# Films that contain titanium: computed ionisation energy, band gap and electron affinity

The following table holds the ionisation energy, band gap and electron affinity of 12 films that contain titanium. All values come from calculations with PBE in GPAW 26.7.0. Before these calculations, we relax the crystal structures with PBEsol.

```
crystal           crystal structure                    film  ionisation energy (eV)  band gap (eV)  electron affinity (eV)
ZrTiS4(010)                  P2_1/m                   5.5 Å                     6.1          0.514                    5.60
TiO2(100)                  P4_2/mnm                  11.5 Å                     7.6          2.133                    5.50
TiS2(110)                     I-42d                   9.5 Å                     6.5          1.225                    5.23
Ti2SO3(001)                       –   9 Å, S at the surface                     7.2          2.017                    5.16
Hf3TiO8(010)                   Immm                  10.1 Å                     7.2          2.230                    4.94
HfTiO4(110)                  Pmc2_1                  10.7 Å                     7.4          3.060                    4.30
Hf3Ti2O10(100)                    –  9 Å, Ti at the surface                     5.8          1.576                    4.26
TiGeO4(100)                  Pmn2_1                   8.7 Å                     6.4          2.199                    4.24
MgTiIn2N4(11-20)              P-6m2                   5.3 Å                     4.5          0.233                    4.22
RbTiPBr2(11-20)               P-6m2                   8.4 Å                     4.2          0.151                    4.00
ZrTiO4(110)                  Pmc2_1                   3.6 Å                     7.3          3.636                    3.63
TiWO4(100)                     Imm2                   8.0 Å                     3.7          0.254                    3.40
```

Sorting by band gap, we find that the ionisation energy mostly rises along with it. A comparison of Hf3TiO8(010) and TiO2(100) runs against this tendency. Hf3TiO8(010) has the larger band gap of the two (2.230 eV against 2.133 eV), while its ionisation energy (7.2 eV) is lower than that of TiO2(100) (7.6 eV). TiGeO4(100) and Ti2SO3(001) also depart from the tendency. TiGeO4(100) has the larger band gap of the two, at 2.199 eV against 2.017 eV, yet its ionisation energy of 6.4 eV is lower than the 7.2 eV of Ti2SO3(001). Averaging over the 8 crystals that contain oxygen, we obtain an ionisation energy of 6.6 eV. The remaining crystals average 5.3 eV.